Birefringence and minimum optical phonon frequency of crystals of three elements

This table contains calculated values of birefringence and minimum optical phonon frequency for 6 crystals of three elements. All calculations were done in Quantum ESPRESSO using PBEsol.

| crystal | structure | birefringence, extraordinary less ordinary index | min. optical phonon at Γ (cm⁻¹) |
|---|---|---|---|
| Cs2SnBr6 | Fm-3m | 0.0000 | 29.91 |
| TaTlPt | half-Heusler | 0.0000 | 131.25 |
| Hf5GeN8 | F-43m | 0.0000 | 62.35 |
| NaBH4 | P4_2/nmc | -0.0215 | 104.70 |
| LiAlO2 | P6_3/mmc | -0.0835 | -232.69 |
| KAgBr2 | P-3m1 | -0.1007 | 63.60 |

Comparing the birefringence with the minimum optical phonon frequency for these crystals gives no clear relation. With 131.25 cm⁻¹, TaTlPt has the highest minimum optical phonon frequency in the table, while LiAlO2 has the lowest, -232.69 cm⁻¹.

The table reports imaginary phonon frequencies as negative values. Any such value means that the structure is unstable in its present form.